Each row is one of 13 crystals that contain chlorine. The columns hold volume per atom, formation energy and band gap. The values come from r2SCAN+D3(BJ) calculations run in VASP.

```
crystal        structure  volume per atom (Å³)  formation energy (eV/atom)  band gap (eV)
HfCl4               P2/c                  26.8                       -2.16            4.4
Na2La2AsCl5       I4/mmm                  31.3                       -2.12            0.3
Na2La2NCl5        I4/mmm                  27.1                       -1.99            0.2
MgZnCl4            P-4m2                  24.5                       -1.73            4.8
TiBr2Cl2              C2                  27.0                       -1.71            2.0
BeCl2               Ibam                  21.6                       -1.65            7.1
BiClO             P4/nmm                  18.5                       -1.49            3.0
Bi2BrClO2           Imma                  19.9                       -1.43            2.7
Cd2FeClO3         P4/nmm                  13.8                       -1.27            0.0
GaCuCl4             P2/m                  20.7                       -1.02            1.0
Bi4SeS3Cl4            Pm                  26.4                       -0.82            2.1
NiH12C12N2Cl4        P-1                  11.0                       -0.25            0.8
S3Cl2             P2_1/c                  23.4                       -0.19            2.0
```

The volumes per atom mostly run against the formation energies. A crystal with a higher formation energy usually has a smaller volume per atom. Bi4SeS3Cl4 and BiClO run against this tendency. The formation energy of Bi4SeS3Cl4 is higher, at -0.82 eV/atom against -1.49 eV/atom. Yet its volume per atom is larger, at 26.4 Å³ against 18.5 Å³.

A further case runs against the tendency. For S3Cl2, the formation energy is -0.19 eV/atom, and for Cd2FeClO3 it is -1.27 eV/atom. The volume per atom of S3Cl2 is larger, at 23.4 Å³ compared to 13.8 Å³ for Cd2FeClO3. The volume per atom ranges from 11.0 Å³ for NiH12C12N2Cl4 to 31.3 Å³ for Na2La2AsCl5. The 3 crystals that contain oxygen have a mean volume per atom of 17.4 Å³. The others have a mean of 24.0 Å³.